## Results for crystals that contain titanium: longitudinal speed of sound and maximum zone-centre phonon frequency without LO shift

I ran SevenNet-0 calculations in SevenNet for 19 crystals that contain titanium, and the table gives the resulting longitudinal speed of sound and maximum zone-centre phonon frequency without LO shift.

| crystal | structure | longitudinal speed of sound (km/s) | max. phonon at Γ, no LO shift (cm⁻¹) |
|---|---|---|---|
| TiRuPb2O6 | Fm-3m | 5.1 | 734 |
| Zr4TiN5 | Immm | 7.7 | 504 |
| ZrTiNbN3 | Imm2 | 7.7 | 462 |
| Zr2Ti2VN5 | R-3m | 7.5 | 535 |
| Ti2CN | P4/mmm | 9.7 | 542 |
| TiNbV2O8 | Immm | 8.0 | 690 |
| Ti3NbSi8 | Amm2 | 6.6 | 369 |
| Ti4TeSe3 | P-6m2 | 4.8 | 254 |
| TiV3O8 | P2/m | 8.4 | 703 |
| TiSiO4 | P-42_1m | 10.1 | 852 |
| HfTi2MoN4 | P4mm | 6.6 | 556 |
| HfTi2Nb2N5 | R3m | 6.9 | 552 |
| HfTi2N3 | I4/mmm | 7.3 | 556 |
| Ti2MnCdO6 | R3 | 6.4 | 645 |
| Sr2TiPbO6 | P4/mmm | 6.1 | 723 |
| Sr2HfTiO6 | Amm2 | 6.1 | 745 |
| HfTi2NbO8 | Cmm2 | 7.2 | 662 |
| ZrTiCrN3 | Imm2 | 7.9 | 495 |
| HfTiRuN3 | Imm2 | 5.7 | 536 |

TiSiO4 had the highest maximum zone-centre phonon frequency without LO shift in the table (852 cm⁻¹), and Ti4TeSe3 had the lowest maximum zone-centre phonon frequency without LO shift (254 cm⁻¹). I could not see any clear link between the maximum zone-centre phonon frequency without LO shift and the longitudinal speed of sound in these results. With almost equal maximum zone-centre phonon frequency without LO shift, 535 cm⁻¹ for Zr2Ti2VN5 and 542 cm⁻¹ for Ti2CN, the two still differed clearly in longitudinal speed of sound, 7.5 km/s against 9.7 km/s. The 8 crystals that contain oxygen had a mean maximum zone-centre phonon frequency without LO shift of 719 cm⁻¹, against 487 cm⁻¹ for the rest.